### Summary of band gap and effective hole mass for crystals of space group Pnma

For 8 crystals of space group Pnma we calculated the band gap and effective hole mass with GLLB-SC, running GPAW 26.7.0, and the results are summarised below. All structures were relaxed with r2SCAN before these calculations.

```
crystal  band gap (eV)  hole mass (mₑ)
CdSnO3            2.63             2.0
CuSbSe2           1.36             1.1
KTaO3             4.30             2.0
K2ZrO3            7.58             3.1
Bi2Se3            1.94             0.6
NaTaO3            4.65             2.3
As2Se3            1.08             0.4
BiSeI             2.83             1.1
```

At the top end, K2ZrO3 reaches an effective hole mass of 3.1 mₑ, and at the bottom end As2Se3 has 0.4 mₑ. In most cases a crystal with a larger band gap also has a larger effective hole mass. Compare Bi2Se3 and CuSbSe2: 1.94 eV against 1.36 eV for the band gap, but 0.6 mₑ against 1.1 mₑ for the effective hole mass, so the effective hole mass of Bi2Se3 is smaller despite its larger band gap. Of the crystals listed, 4 contain selenium. Their mean effective hole mass is 0.8 mₑ, compared with 2.4 mₑ for the rest.